# Properties of crystals of space group P-6m2 that contain arsenic: formation energy and mean nearest-neighbour distance

This table contains formation energy and mean nearest-neighbour distance of 11 crystals of space group P-6m2 that contain arsenic, computed at the LDA level with CP2K. Unlike the other columns, the mean atomic mass follows from the formula alone.

| crystal | formation energy (eV/atom) | mean atomic mass (u) | mean nearest-neighbour distance (Å) |
|---|---|---|---|
| Mo2AsP | -0.5160 | 74 | 2.45 |
| Co2AsP | -0.4376 | 56 | 2.30 |
| Ni2AsP | -0.3706 | 56 | 2.33 |
| VAsSe4 | -0.2678 | 74 | 2.55 |
| ScIn2AsP2 | -0.2381 | 69 | 2.54 |
| V2SiAs2S2 | -0.1972 | 49 | 2.35 |
| MoAsBr | -0.0995 | 84 | 2.59 |
| AlB2As3 | 0.2760 | 46 | 2.08 |
| BAs | 0.4398 | 43 | 1.93 |
| In2B2AsN3 | 0.4787 | 46 | 1.85 |
| AlB3As4 | 0.7123 | 45 | 2.05 |

The mean nearest-neighbour distance is largest for MoAsBr and smallest for In2B2AsN3, with values of 2.59 Å and 1.85 Å respectively. Crystals with a higher mean atomic mass mostly have a larger mean nearest-neighbour distance as well. Not all crystals follow this pattern. For Co2AsP, the mean atomic mass is 56 u and thus higher than the 49 u of V2SiAs2S2, while the mean nearest-neighbour distance of Co2AsP (2.30 Å) is smaller than that of V2SiAs2S2 (2.35 Å).